# Computed effective electron mass, mean nearest-neighbour distance, effective hole mass and band gap for crystals that contain strontium

The 13 crystals that contain strontium in the table were treated with PBE in GPAW, and their effective electron mass, mean nearest-neighbour distance, effective hole mass and band gap are given as calculated.

```
crystal      structure  electron mass (mₑ)  mean nearest-neighbour distance (Å)  hole mass (mₑ)  band gap (eV)
SrReH9        P6_3/mmc                1.43                                 1.78             0.6           3.68
SrWO4           I4_1/a                2.64                                 1.93             2.7           4.44
SrMoGeO6          P312                0.81                                 2.00             2.6           1.88
Sr3HfTi2O9       P-3m1                0.65                                 2.14             1.2           2.23
BaSrHfTiO6       F-43m                0.67                                 2.18             1.2           2.45
Na2SrSnO4        P-6m2                0.45                                 2.18             2.9           0.42
Sr2HfPbO6        Fm-3m                0.31                                 2.26             1.3           2.42
SrMgS2            R-3m                0.45                                 2.77             0.5           2.68
Sr2HgP2           Ibam                0.75                                 2.87             0.3           0.52
Sr2IBrCl2          R3m                0.36                                 3.05             1.6           4.28
SrMgBr4         P4/mmm                0.32                                 3.06             0.8           1.95
SrPbSe2           R-3m                0.21                                 3.13             0.4           1.46
Ba2Sr2TeSe3     P4/mmm                0.39                                 3.30             0.4           1.94
```

Crystals with a larger effective electron mass tend to have a smaller mean nearest-neighbour distance. Sr2HgP2 is an exception: its effective electron mass is larger than that of Na2SrSnO4 (0.75 mₑ against 0.45 mₑ), yet its mean nearest-neighbour distance is larger (2.87 Å against 2.18 Å). Ba2Sr2TeSe3 and Sr2HfPbO6 also break the trend: the effective electron mass of Ba2Sr2TeSe3 is larger, at 0.39 mₑ compared with 0.31 mₑ, yet its mean nearest-neighbour distance is larger, at 3.30 Å compared with 2.26 Å. Among these crystals, the mean nearest-neighbour distance is largest for Ba2Sr2TeSe3 (3.30 Å) and smallest for SrReH9 (1.78 Å).